Minimum direct gaps for crystals that contain tantalum

I ran revPBE calculations in ABINIT for 7 crystals that contain tantalum, and the table gives the resulting minimum direct gaps. These values refer to structures relaxed beforehand with PBE. For clarity, the mean atomic mass is derived from the formula and is not a calculated result.

```
crystal             mean atomic mass (u)  minimum direct gap (eV)
Li2TaNbO6 (R3)                        38                    4.165
TaAlO4 (I4_1md)                       45                    2.743
Na2TaNbO6 (P4mm)                      42                    2.581
Na2TaNbO6 (P4/mmm)                    42                    2.091
Na2TaNbO6 (Fm-3m)                     42                    2.001
TaSbO5 (I4mm)                         55                    1.969
TaNbO5 (I4mm)                         51                    1.399
```

Of the crystals listed, Li2TaNbO6 has the largest minimum direct gap, at 4.165 eV, while TaNbO5 has the smallest, at 1.399 eV. As a rule, though not without exceptions, a larger minimum direct gap goes together with a lower mean atomic mass in this table. One departure from the trend: TaAlO4 has a larger minimum direct gap than Na2TaNbO6 (P4/mmm) (2.743 eV versus 2.091 eV), while its mean atomic mass is higher (45 u versus 42 u). Na2TaNbO6 (Fm-3m) and TaSbO5 are practically equal in minimum direct gap (2.001 eV, 1.969 eV) yet differ clearly in mean atomic mass (42 u, 55 u). As a caveat, the calculations do not demonstrate that all of these crystals can be produced. Some of them have so far been described only on paper.